This memo reports density of states at the Fermi level, density and lattice parameter c for 6 crystals of the WC type. All values come from LDA calculations in VASP.

| crystal | DOS at the Fermi level (states/eV per atom) | density (g/cm³) | c (Å) |
|---|---|---|---|
| AgAu | 0.3 | 15.46 | 4.6893 |
| AgPd | 0.5 | 11.82 | 4.5790 |
| ZnNi | 0.7 | 9.16 | 3.9496 |
| NiCu | 0.7 | 9.72 | 4.0530 |
| NiAg | 0.9 | 10.51 | 4.3035 |
| NiPt | 1.8 | 16.46 | 4.1542 |

AgAu tops the table in lattice parameter c with 4.6893 Å. ZnNi sits at the bottom with 3.9496 Å. In general, where the lattice parameter c is larger, the density is higher too.

The trend fails for AgPd against NiPt: AgPd leads in lattice parameter c (4.5790 Å against 4.1542 Å), but its density is lower (11.82 g/cm³ against 16.46 g/cm³). Averaged over the 3 crystals that contain silver, the lattice parameter c is 4.5239 Å. The other crystals average 4.0523 Å.